# Table of band gap and effective electron mass for crystals that contain zirconium

The values below were calculated, not measured. They cover band gap and effective electron mass for 7 crystals that contain zirconium and were obtained with PBEsol in GPAW 26.7.0. Before these calculations, the structures had been relaxed with PBE. The mean atomic mass needed no calculation beyond the formula.

| crystal | band gap (eV) | electron mass (mₑ) | mean atomic mass (u) |
|---|---|---|---|
| ZrHfSiO6 (P3m1) | 2.366 | 1.44 | 43.75 |
| Zr3HfO8 (P2) | 4.209 | 1.37 | 48.35 |
| SrZrTiPbO6 (I-4) | 2.457 | 0.79 | 52.99 |
| BaZrAl2O6 (P4/mmm) | 1.637 | 0.60 | 37.85 |
| Sr2ZrSnO6 (I4/m) | 3.793 | 0.50 | 48.12 |
| BaZrO3 (cubic perovskite) | 3.055 | 0.49 | 55.31 |
| ZrSi5C6 (P3m1) | 0.702 | 0.32 | 25.31 |

The band gap ranged from 0.702 eV for ZrSi5C6 to 4.209 eV for Zr3HfO8. On the whole, a higher mean atomic mass went with a larger band gap in this table.

SrZrTiPbO6 and Sr2ZrSnO6 did not fit the tendency. SrZrTiPbO6 had the higher mean atomic mass, 52.99 u against 48.12 u, and still the smaller band gap, 2.457 eV against 3.793 eV. Likewise, BaZrO3 had a higher mean atomic mass than Zr3HfO8 (55.31 u against 48.35 u), while the band gap of BaZrO3 (3.055 eV) was smaller than that of Zr3HfO8 (4.209 eV). Band gaps calculated with PBEsol are usually smaller than measured ones.